# Data set: ionisation energy, electron affinity and minimum direct gap of films that contain oxygen

This data set contains 11 films that contain oxygen. For each, the unnamed code with HSEsol provides the calculated ionisation energy, electron affinity and minimum direct gap. We take the crystal structures from relaxations carried out with r2SCAN.

| crystal | crystal structure | film | ionisation energy (eV) | electron affinity (eV) | minimum direct gap (eV) |
|---|---|---|---|---|---|
| Cs2O(11-20) | R-3m | 10.3 Å | 2.78 | 1.083 | 1.8 |
| CdO(001) | P4_2/mnm | 7.2 Å | 6.60 | 4.832 | 1.8 |
| LiNbO3(001) | C2/c | 14.7 Å | 7.22 | 3.119 | 4.1 |
| MgTiO3(0001) | R-3 | 18.5 Å | 6.81 | 1.565 | 5.3 |
| ThSiO4(110) | I4_1/amd | 12.6 Å | 8.13 | 2.294 | 5.8 |
| MgZnO2(010) | C2/m | 4.5 Å | 5.26 | 3.650 | 1.6 |
| MgZn4O5(100) | C2/m | 8.7 Å | 5.52 | 4.683 | 0.8 |
| NaIO4(001) | I4_1/a | 8.5 Å | 9.60 | 5.448 | 4.2 |
| TaVO5(010) | P2_1/m | 5.6 Å | 8.01 | 4.451 | 3.7 |
| TiZnO3(0001) | R-3 | 4.6 Å | 6.97 | 2.449 | 4.9 |
| Mg3Zn2CdO6(10-10) | P31m | 10.0 Å | 6.91 | 3.612 | 3.3 |

A larger minimum direct gap generally goes with a higher ionisation energy in this table. The tendency does not hold for MgTiO3(0001) and TaVO5(010). Although MgTiO3(0001) has a larger minimum direct gap (5.3 eV, against 3.7 eV for TaVO5(010)), its ionisation energy of 6.81 eV is lower than the 8.01 eV of TaVO5(010). At 9.60 eV, the ionisation energy of NaIO4(001) is the highest in the table. Cs2O(11-20) sits at the other end with 2.78 eV.